# Crystals of space group P-3m1 that contain tellurium: lattice parameter a and maximum zone-centre phonon frequency without LO shift

The table lists lattice parameter a and maximum zone-centre phonon frequency without LO shift for 7 crystals of space group P-3m1 that contain tellurium, calculated with PET-OMat-S+D3(BJ) in UPET.

| crystal | a (Å) | max. phonon at Γ, no LO shift (cm⁻¹) |
|---|---|---|
| SnBi2Sb2Te7 | 4.376 | 154 |
| Bi3Te2Se | 4.365 | 155 |
| Cd2Sb2Te5 | 4.314 | 163 |
| Bi3TeSe2 | 4.295 | 159 |
| GaInTe2 | 4.205 | 240 |
| Mg2In2Te2Se3 | 4.153 | 297 |
| Ga2TeSe | 3.940 | 286 |

SnBi2Sb2Te7 has the largest lattice parameter a in the table (4.376 Å), Ga2TeSe the smallest (3.940 Å). Lattice parameter a and maximum zone-centre phonon frequency without LO shift tend to move in opposite directions: where lattice parameter a is larger, maximum zone-centre phonon frequency without LO shift is mostly lower. Against the tendency: lattice parameter a 4.314 Å for Cd2Sb2Te5 and 4.295 Å for Bi3TeSe2, maximum zone-centre phonon frequency without LO shift 163 cm⁻¹ and 159 cm⁻¹. The maximum zone-centre phonon frequency without LO shift of Cd2Sb2Te5 is thus higher despite its larger lattice parameter a.